**Calculated densities: crystals that contain hydrogen**

For 8 crystals that contain hydrogen, we calculated the densities with PBE, using VASP. The results are collected in the table. Unlike the other columns, the mean atomic mass comes straight from the formula and not from the calculations.

```
crystal  structure  density (g/cm³)  mean atomic mass (u)
Al2H        I4/mmm              1.6                 18.32
TiBH          Imma              3.9                 19.89
Zr2H3           P1              5.9                 37.09
Hf3H8        Pm-3m              9.0                 49.41
Sr3CuH2      P-62m              2.6                 54.74
BiH2          Pnnm              7.4                 70.33
ErH      NiAs type              9.2                 84.13
Dy2H        P4/nmm              8.0                108.67
```

The highest density in the table belongs to ErH and the lowest density to Al2H. On the whole, the mean atomic mass rises with the density: where the density is higher, the mean atomic mass is mostly higher too.

Zr2H3 and Sr3CuH2 go against this tendency. The density is 5.9 g/cm³ for Zr2H3 and 2.6 g/cm³ for Sr3CuH2, so it is higher for Zr2H3, but the mean atomic mass of Zr2H3 is lower: 37.09 u compared with 54.74 u. Density is the mean atomic mass divided by the volume per atom. The atoms of Sr3CuH2 are heavier, but its volume per atom is 35.32 Å³, compared with 10.46 Å³ for Zr2H3. This larger volume outweighs the heavier mass, so Sr3CuH2 is the less dense of the two.